### Survey of maximum atomic spin moment, density and mean nearest-neighbour distance across crystals that contain fluorine

For 10 crystals that contain fluorine, the maximum atomic spin moment, density and mean nearest-neighbour distance were calculated with PBEsol using VASP, and the results are collected in the table below.

```
crystal             max. spin moment of an atom (μB)  density (g/cm³)  mean nearest-neighbour distance (Å)
NaTlNiF4 (I4mm)                                  1.7             5.92                               2.1363
Co2NF (R3m)                                      1.9             5.82                               1.8470
VAsF (Cmmm)                                      2.1             5.31                               2.1557
CsRbMnHgF6 (F-43m)                               2.8             4.97                               2.2171
RbCoF3 (P4/mmm)                                  2.6             4.94                               2.2025
ZnCoF4 (Cmmm)                                    2.7             4.81                               2.0086
FeNiF4 (Cmmm)                                    3.8             4.61                               1.9984
CrGaF5 (Immm)                                    3.7             4.01                               1.8958
NaLiFe2F6 (Amm2)                                 3.6             3.98                               2.0716
NaCrF4 (Cmmm)                                    2.8             3.29                               1.9525
```

The maximum atomic spin moment ranges from 1.7 μB for NaTlNiF4 up to 3.8 μB for FeNiF4. The maximum atomic spin moment and the density broadly move in opposite directions: entries whose maximum atomic spin moment is larger mostly have a density that is lower. FeNiF4 and NaCrF4 illustrate an exception: the maximum atomic spin moment of FeNiF4 (3.8 μB) is larger than that of NaCrF4 (2.8 μB), but the density of FeNiF4 (4.61 g/cm³) is higher than that of NaCrF4 (3.29 g/cm³).